**Calculated band gap, electron affinity and ionisation energy of single layers**

In VASP, with PBE, the band gap, electron affinity and ionisation energy were calculated for 6 single layers, and the table reports the results.

```
crystal      band gap (eV)  electron affinity (eV)  ionisation energy (eV)
BiPS3                0.654                     5.3                    5.94
Hg2SnBr6             1.581                     4.9                    6.46
Al4Ga2Se3S3          2.099                     3.9                    5.95
Cd2SnBr6             2.611                     3.9                    6.46
Zn2SnBr6             2.757                     3.6                    6.34
MgI2                 3.643                     2.8                    6.47
```

Of all entries, MgI2 shows the highest ionisation energy and BiPS3 the lowest, with 6.47 eV and 5.94 eV respectively. Where the ionisation energy is higher, the band gap is usually larger too.

The tendency does not hold for Hg2SnBr6 and Zn2SnBr6. Of the two, Hg2SnBr6 has the higher ionisation energy (6.46 eV against 6.34 eV), while its band gap is smaller: 1.581 eV against 2.757 eV. The 3 crystals that contain bromine have a mean ionisation energy of 6.42 eV, the others one of 6.12 eV.